Crystals that contain tungsten: maximum zone-centre phonon frequency without LO shift, minimum optical phonon frequency, mean nearest-neighbour distance and elastic constant C13

This table holds calculated maximum zone-centre phonon frequency without LO shift, minimum optical phonon frequency, mean nearest-neighbour distance and elastic constant C13 for 12 crystals that contain tungsten. The method was MACE-MPA-0, and the program was MACE.

<table>
<tr><th>crystal</th><th>structure</th><th>max. phonon at Γ, no LO shift (cm⁻¹)</th><th>min. optical phonon at Γ (cm⁻¹)</th><th>mean nearest-neighbour distance (Å)</th><th>C13 (GPa)</th></tr>
<tr><td>Al5CoW2</td><td>P4/mmm</td><td>347.85</td><td>-65.8</td><td>2.6296</td><td>108.2</td></tr>
<tr><td>Hf4W2BN</td><td>P-3m1</td><td>448.03</td><td>26.2</td><td>2.4461</td><td>127.2</td></tr>
<tr><td>WSn2</td><td>P6_422</td><td>154.24</td><td>51.0</td><td>2.9020</td><td>84.8</td></tr>
<tr><td>TiRu2W</td><td>P4/mmm</td><td>270.80</td><td>98.9</td><td>2.6367</td><td>219.4</td></tr>
<tr><td>NbWSiC</td><td>P4/mmm</td><td>490.10</td><td>-249.6</td><td>2.3751</td><td>31.3</td></tr>
<tr><td>TiWC</td><td>P3m1</td><td>544.17</td><td>159.9</td><td>2.1071</td><td>152.4</td></tr>
<tr><td>CoNiW8Si2</td><td>P422</td><td>360.35</td><td>58.5</td><td>2.4720</td><td>230.0</td></tr>
<tr><td>VWN2</td><td>P3m1</td><td>500.70</td><td>81.9</td><td>1.8720</td><td>197.6</td></tr>
<tr><td>ZrWS4</td><td>I-4</td><td>376.50</td><td>56.5</td><td>2.2879</td><td>18.3</td></tr>
<tr><td>Al3WN4</td><td>P-6m2</td><td>713.19</td><td>42.5</td><td>2.0646</td><td>84.3</td></tr>
<tr><td>CrW2</td><td>P-3m1</td><td>178.36</td><td>60.6</td><td>2.6012</td><td>200.2</td></tr>
<tr><td>W2Mo3N5</td><td>P-6m2</td><td>592.11</td><td>85.2</td><td>2.1706</td><td>248.1</td></tr>
</table>

The elastic constant C13 is highest for W2Mo3N5 and lowest for ZrWS4. The two values are 248.1 GPa and 18.3 GPa. In most cases, where the minimum optical phonon frequency is higher, the elastic constant C13 is higher. The trend fails for TiWC against CoNiW8Si2. Minimum optical phonon frequency: 159.9 cm⁻¹ and 58.5 cm⁻¹. Elastic constant C13: 152.4 GPa and 230.0 GPa. The elastic constant C13 of TiWC is lower despite the higher minimum optical phonon frequency. ZrWS4 and Al5CoW2 are another exception. ZrWS4 has the higher minimum optical phonon frequency, 56.5 cm⁻¹ against -65.8 cm⁻¹. Yet its elastic constant C13 is lower, 18.3 GPa against 108.2 GPa.

Negative entries in the table are imaginary frequencies. Such a mode shows that the structure is not stable as given.